**Point defects in crystals that contain silicon: calculated maximum shift of a host atom and outward shift of the neighbours**

The table below lists the maximum shift of a host atom and outward shift of the neighbours of 8 point defects in crystals that contain silicon, all calculated with PET-OMat-S in UPET 0.3.1.

```
crystal   crystal structure                                                                        defect  max. shift of a host atom (Å)  mean outward shift of neighbours (Å)
Si6GeSn                 R3m                                                  Ge vacancy, cell of 31 atoms                           1.28                                  -0.4
SiGe                   Imm2                                    Si vacancy (site 4 of 5), cell of 49 atoms                           0.35                                  -0.3
Si4Ge5Sn                R3m                                    Si vacancy (site 2 of 4), cell of 29 atoms                           0.28                                  -0.2
ScNbSi4              I4/mmm                                                  Nb vacancy, cell of 23 atoms                           0.04                                   0.0
CoSi2              fluorite                                           Co-on-Si antisite, cell of 24 atoms                           0.02                                   0.0
Ti2SiGe                Pmmm  Ti-on-Si antisite, −1.2% biaxial strain in the (100) plane, cell of 32 atoms                           0.19                                   0.0
CoNiSi4              P4/mmm                                           Ni-on-Co antisite, cell of 24 atoms                           0.02                                   0.0
SiGe5N8                  Cc                                    Ge vacancy (site 3 of 5), cell of 27 atoms                           0.26                                   0.1
```

The 5 crystals that contain germanium had a mean maximum shift of a host atom of 0.47 Å, against 0.03 Å for the remaining crystals. Across the table, the maximum shift of a host atom was generally smaller for crystals whose outward shift of the neighbours was larger. The tendency did not hold for the Ge vacancy in SiGe5N8 and the Co-on-Si antisite in CoSi2. Although the outward shift of the neighbours of the Ge vacancy in SiGe5N8 was larger (0.1 Å, compared with 0.0 Å), its maximum shift of a host atom came out larger (0.26 Å, compared with 0.02 Å).